### Table of electron affinity, band gap, surface energy and ionisation energy for films with (100) faces

Calculations with PBEsol, performed in GPAW, provide the electron affinity, band gap, surface energy and ionisation energy of 17 films with (100) faces, which are shown in the table.

| crystal | crystal structure | film | electron affinity (eV) | band gap (eV) | surface energy (J/m²) | ionisation energy (eV) |
|---|---|---|---|---|---|---|
| KMnCuS2(100) | I-4m2 | 7.8 Å | 3.30 | 0.24 | 0.5 | 3.531 |
| RbLiS(100) | P4/nmm | 13.1 Å | 1.54 | 2.31 | 0.4 | 3.849 |
| Sc3InN4(100) | I4/mmm | 4.5 Å | 2.60 | 1.38 | 1.1 | 3.985 |
| LiAgSe(100) | P2_1 | 4.1 Å | 2.69 | 1.32 | 0.4 | 4.016 |
| Ga3SbAs2(100) | I-4m2 | 8.2 Å | 4.03 | 0.67 | 0.6 | 4.705 |
| AlGaInSb3(100) | Imm2 | 4.4 Å | 3.94 | 0.92 | 0.5 | 4.865 |
| LiBiTeSe(100) | Pmn2_1 | 6.7 Å | 4.27 | 0.63 | 0.4 | 4.898 |
| K2PtH4(100) | I4/mmm | 11.3 Å | 2.40 | 2.53 | 0.2 | 4.933 |
| AlCuO2(100) | Pna2_1 | 7.8 Å | 3.96 | 1.31 | 1.0 | 5.269 |
| Cd2SeS(100) | Pmn2_1 | 8.4 Å | 4.34 | 1.51 | 0.4 | 5.842 |
| ZnCd2SeS2(100) | Imm2 | 4.1 Å | 3.73 | 2.16 | 0.3 | 5.888 |
| Zn5SeS4(100) | Imm2 | 7.7 Å | 3.63 | 2.35 | 0.5 | 5.980 |
| Rb2CdCl4(100) | I4/mmm | 13.0 Å | 3.10 | 3.10 | 0.2 | 6.207 |
| HfTiO4(100) | Pmma | 3.9 Å | 4.33 | 2.79 | 0.8 | 7.115 |
| MgHfTiO5(100) | C2/m | 10.0 Å | 4.68 | 2.64 | 1.4 | 7.321 |
| NbAlO4(100) | P2_1 | 14.6 Å | 5.17 | 2.39 | 1.5 | 7.557 |
| MgAs2O6(100) | P4_2/mnm | 6.7 Å | 6.17 | 2.17 | 0.6 | 8.337 |

A larger band gap usually goes together with a higher ionisation energy in this table. The comparison of RbLiS(100) with AlCuO2(100) runs against this pattern. Although RbLiS(100) has a larger band gap (2.31 eV versus 1.31 eV), its ionisation energy of 3.849 eV is lower than that of AlCuO2(100) (5.269 eV). Little separates ZnCd2SeS2(100) and MgAs2O6(100) in band gap (2.16 eV and 2.17 eV), but their ionisation energy clearly differs, at 5.888 eV and 8.337 eV respectively. Among the crystals in the table, Rb2CdCl4(100) has the largest band gap, at 3.10 eV, and KMnCuS2(100) the smallest, at 0.24 eV.